### Calculated band gap, ionisation energy and surface energy for films with (311) faces

The table below holds band gap, ionisation energy and surface energy for 6 films with (311) faces. All values were calculated with r2SCAN using the unnamed code.

```
crystal,crystal structure,film,band gap (eV),ionisation energy (eV),surface energy (J/m²)
SrF2(311),fluorite,10.6 Å,6.166,7.2,1.0
Cu2O(311),Pn-3m,5.1 Å,0.903,5.3,0.8
CaF2(311),fluorite,6.5 Å,6.930,8.4,1.0
MoO2(311),fluorite,8.9 Å,0.831,4.9,2.1
Mg2Si(311),antifluorite,11.4 Å,0.195,3.7,1.3
Li2O(311),antifluorite,18.0 Å,3.120,4.3,1.7
```

CaF2(311) has the highest ionisation energy in the table, 8.4 eV. Mg2Si(311) has the lowest, 3.7 eV. Where the band gap is larger, the ionisation energy is mostly higher too. Li2O(311) and Cu2O(311) go against the trend. Band gap: 3.120 eV and 0.903 eV. Ionisation energy: 4.3 eV and 5.3 eV, so the ionisation energy of Li2O(311) is lower. The 3 crystals that contain oxygen average 4.8 eV in ionisation energy. The others average 6.4 eV.